For 6 point defects in crystals that contain zinc, the gap between filled and empty levels and maximum atomic spin moment were calculated with rSCAN using VASP, and the results are given below. The geometries are those obtained from an earlier relaxation with r2SCAN.

```
crystal    crystal structure                                      defect  gap between filled and empty levels (eV)  max. spin moment of an atom (μB)
ZnS                   P6_3mc                  Re-doped, cell of 36 atoms                                     0.000                              0.57
Mg5ZnO6                 C2/m  Mg vacancy (site 3 of 3), cell of 23 atoms                                     0.000                              0.25
MgZnO2                    Cm  Mg vacancy (site 1 of 3), cell of 35 atoms                                     0.000                              0.31
ZnCdO2                    Cm                                      25% Cu                                     0.142                              0.64
MgZnCd2S4               P3m1                Zn vacancy, cell of 31 atoms                                     0.170                              0.36
ZnH8Br2N4               C2/m          N-on-Br antisite, cell of 30 atoms                                     1.974                              1.25
```

The gap between filled and empty levels and the maximum atomic spin moment largely increase together: the larger the maximum atomic spin moment, the larger the gap between filled and empty levels in most cases. One deviation is found for Re-doped ZnS and the Zn vacancy in MgZnCd2S4. The maximum atomic spin moment is 0.57 μB for Re-doped ZnS and 0.36 μB for the Zn vacancy in MgZnCd2S4, while the gap between filled and empty levels is 0.000 eV and 0.170 eV, so the gap between filled and empty levels of Re-doped ZnS is smaller despite its larger maximum atomic spin moment.